**Calculated effective electron mass, formation energy and band gap for crystals that contain fluorine**

This entry collects effective electron mass, formation energy and band gap of 12 crystals that contain fluorine. We calculated everything with r2SCAN, using GPAW. The mean atomic mass is not a calculated result. It follows directly from the formula.

```
crystal                    electron mass (mₑ)  formation energy (eV/atom)  band gap (eV)  mean atomic mass (u)
CsRbSnI5F (Imm2)                          0.3                      -1.478           0.99                 110.1
Cs2ClF (R-3m)                             0.4                      -2.525           5.63                  80.1
CsHF2 (I4/mcm)                            0.5                      -2.407           7.32                  43.0
CsSnF3 (R3c)                              0.7                      -2.668           4.11                  61.7
Cs2SiCl3F3 (Fmm2)                         0.6                      -2.581           5.33                  50.8
Tl6SiGeF14 (Cmmm)                         0.5                      -2.476           3.86                  72.4
ScCuNF (P3m1)                             0.6                      -1.594           1.14                  35.4
NaCdCO3F (P-6m2)                          0.5                      -1.843           2.97                  30.6
BaNaF3 (cubic perovskite)                 0.6                      -3.558           6.79                  43.5
Rb2GeF6 (Fm-3m)                           0.6                      -2.996           7.22                  39.7
CsScTl2F6 (I4/m)                          0.5                      -3.047           4.45                  70.1
Ba2HI2F (P-4m2)                           0.5                      -2.397           4.09                  91.4
```

CsHF2 comes out with the largest band gap, 7.32 eV. The smallest band gap belongs to CsRbSnI5F, at 0.99 eV. On the whole, crystals with a larger band gap have a lower formation energy, though not every pair follows this. Not every pair follows it. For CsHF2 the band gap is 7.32 eV and for CsScTl2F6 it is 4.45 eV, but the formation energy of CsHF2 (-2.407 eV/atom) is higher than that of CsScTl2F6 (-3.047 eV/atom).